# Calculated band gap, mean nearest-neighbour distance and effective electron mass for crystals of three elements

This log entry collects the band gap, mean nearest-neighbour distance and effective electron mass of 6 crystals of three elements, calculated at the HSE06 level in the unnamed plane-wave code. The column for mean atomic mass is fixed by each formula and was not calculated.

| crystal | structure | band gap (eV) | mean nearest-neighbour distance (Å) | electron mass (mₑ) | mean atomic mass (u) |
|---|---|---|---|---|---|
| WSi3O8 | Immm | 1.4 | 1.793 | 1.95 | 33.0 |
| Sr3CaO4 | Pm-3m | 4.9 | 2.539 | 0.52 | 45.9 |
| LaCuO2 | R-3m | 3.9 | 1.967 | 0.69 | 58.6 |
| CuInS2 | P-4m2 | 1.2 | 2.377 | 0.15 | 60.6 |
| Hf2CN4 | P-3m1 | 3.5 | 1.715 | 0.89 | 60.7 |
| ScCuTe2 | I-42d | 1.9 | 2.678 | 1.12 | 90.9 |

For this set, band gap shows no obvious dependence on effective electron mass.